Listed here are 10 crystals that contain zinc together with their maximum atomic spin moments. The values come from r2SCAN calculations run in VASP 6.6.1. The structures used here come from an earlier relaxation with PBE+U. The column for mean atomic mass needs no calculation, since the formula determines it.

```
crystal       structure  mean atomic mass (u)  max. spin moment of an atom (μB)
ZnNiGeO4           Pnma                    37                               1.7
Nb2VZnO8             P2                    36                               1.0
Sr2Zn5Co2F18        P-1                    36                               2.8
Mn4ZnNiO8          C2/m                    34                               3.8
V2ZnO4           I4_1/a                    33                               1.9
V8ZnCo3O16           C2                    32                               2.6
V2Zn2CoO8          C2/c                    32                               2.6
Ti2ZnCoO6            P1                    32                               2.7
ZnNiSi2O6          C2/c                    28                               1.7
LiZnNiF6          P-31c                    27                               1.0
```

No clear trend links the mean atomic mass to the maximum atomic spin moment in the data shown. The 4 crystals that contain cobalt have a mean maximum atomic spin moment of 2.7 μB, while the others have a mean of 1.8 μB.